For 9 crystals of space group P3m1, the volume per atom, density and formation energy listed here come from calculations with PET-OMAD-S, carried out in UPET. One column stands apart: the mean atomic mass is read off the formula, not obtained from the calculations.

| crystal | mean atomic mass (u) | volume per atom (Å³) | density (g/cm³) | formation energy (eV/atom) |
|---|---|---|---|---|
| SiGe5C2 | 51.9 | 16.5 | 5.2 | 0.475 |
| Ta3Nb3C4 | 87.0 | 13.1 | 11.0 | -0.432 |
| AlIn2SbN2 | 67.7 | 18.2 | 6.2 | -0.189 |
| TaNbC2 | 74.5 | 11.0 | 11.3 | -0.662 |
| ZrSi7C8 | 24.0 | 11.0 | 3.6 | -0.164 |
| NbVCN | 42.5 | 9.8 | 7.2 | -0.793 |
| Ta2WMo2C5 | 79.8 | 10.6 | 12.5 | -0.258 |
| GaBSb2 | 81.0 | 22.7 | 5.9 | 0.278 |
| HfSi3C4 | 38.8 | 11.6 | 5.5 | -0.132 |

At one end of the range stands Ta2WMo2C5, whose density of 12.5 g/cm³ is the highest here. At the other end is ZrSi7C8, with 3.6 g/cm³. The density and the formation energy tend to pull in opposite directions: where the density is higher, the formation energy is usually lower. Not every crystal follows suit. Although Ta2WMo2C5 exceeds NbVCN in density, with 12.5 g/cm³ against 7.2 g/cm³, its formation energy of -0.258 eV/atom is higher than that of NbVCN, which is -0.793 eV/atom.